## Computed distance to the site's neighbours and maximum gap near the Fermi level of selected point defects in crystals that contain oxygen

The data set contains 9 point defects in crystals that contain oxygen. For each, the distance to the site's neighbours and maximum gap near the Fermi level were calculated with HSE06, using the unnamed code.

| crystal | crystal structure | defect | mean distance to neighbours (Å) | max. gap near the Fermi level (eV) |
|---|---|---|---|---|
| ScNbO4 | P2/c | 12.5% V | 1.9146 | 4.3 |
| KNbO3 | Amm2 | 16.7% S | 2.4317 | 2.1 |
| Ta2O5 | Pmmn | 25% Cr | 1.9197 | 2.3 |
| MgBi2O6 | P4_2/mnm | 12.5% As | 1.8756 | 1.2 |
| NiO | R-3m | V-doped, cell of 52 atoms | 2.1308 | 2.4 |
| BaMg2P2O8 | R-3 | 25% As | 1.6830 | 6.7 |
| Bi2TeO2 | I4/mmm | 25% Sb | 2.1290 | 0.4 |
| Li2O | antifluorite | K-doped, cell of 48 atoms | 2.3353 | 6.7 |
| SiO2 | rutile | Pb-doped, cell of 48 atoms | 2.0317 | 5.5 |

The values of the distance to the site's neighbours and of the maximum gap near the Fermi level appear unrelated across these crystals.